### Computed lattice parameter a and density for crystals with the cubic perovskite structure

Using PET-OMat-S in UPET 0.3.1, we calculated the lattice parameter a and density of 9 crystals with the cubic perovskite structure, and the results are listed below. The mean atomic mass is not a calculated result. It follows directly from the formula.

```
crystal  mean atomic mass (u)  a (Å)  density (g/cm³)
BaIrO3                   75.5  4.083             9.21
SrCoO3                   38.9  3.862             5.61
SrNbO3                   45.7  4.089             5.55
NdFeS3                   59.3  4.546             5.24
YTiO3                    37.0  3.895             5.19
CaCoO3                   29.4  3.778             4.53
KNbO3                    36.0  4.056             4.48
KSnI3                   107.7  6.260             3.64
LiSrH3                   19.5  3.803             2.95
```

Crystals with a larger lattice parameter a tend to have a higher mean atomic mass as well, though there are exceptions. Exceptions exist. Take KNbO3: its lattice parameter a, 4.056 Å, is larger than that of SrCoO3, 3.862 Å. Yet its mean atomic mass, 36.0 u, is lower than that of SrCoO3, 38.9 u.

Of the crystals listed, 6 contain oxygen. Their mean lattice parameter a is 3.961 Å, while the others have a mean of 4.870 Å. A similar lattice parameter a does not guarantee a similar mean atomic mass. For BaIrO3 the values are 4.083 Å and 75.5 u, for KNbO3 they are 4.056 Å and 36.0 u. Of all entries, KSnI3 has the largest lattice parameter a at 6.260 Å, and CaCoO3 has the smallest lattice parameter a at 3.778 Å.